Comparison of point defects in crystals that contain cadmium by calculated change in volume per atom and distance to the site's neighbours

The change in volume per atom and distance to the site's neighbours of 6 point defects in crystals that contain cadmium are listed in the table below. All values were calculated with LAK in VASP.

```
crystal	crystal structure	defect	change in volume (%)	mean distance to neighbours (Å)
In2CdO4	spinel	25% Mg	-3.8	2.1314
CdO	rock salt	25% In	2.2	2.4116
Cd4Se3S	P-43m	Br-doped, cell of 32 atoms	2.8	2.9688
ZnCd2SeS2	Imm2	25% In	3.1	2.6447
CdS	zinc blende	12.5% I	7.6	3.0060
Mg3Zn2CdO6	P3m1	16.7% N	0.6	2.1555
```

- Values of the distance to the site's neighbours range from 2.1314 Å for In2CdO4 with 25% Mg to 3.0060 Å for CdS with 12.5% I.
- Crystals with a larger change in volume per atom tend to have a larger distance to the site's neighbours as well.
- An exception to this tendency is provided by ZnCd2SeS2 with 25% In and Br-doped Cd4Se3S: ZnCd2SeS2 with 25% In has the larger change in volume per atom of the two (3.1 % against 2.8 %), yet its distance to the site's neighbours (2.6447 Å) is smaller than that of Br-doped Cd4Se3S (2.9688 Å).
- For the remaining crystals the mean distance to the site's neighbours is 2.2328 Å, whereas for the 3 crystals that contain sulfur it is 2.8732 Å.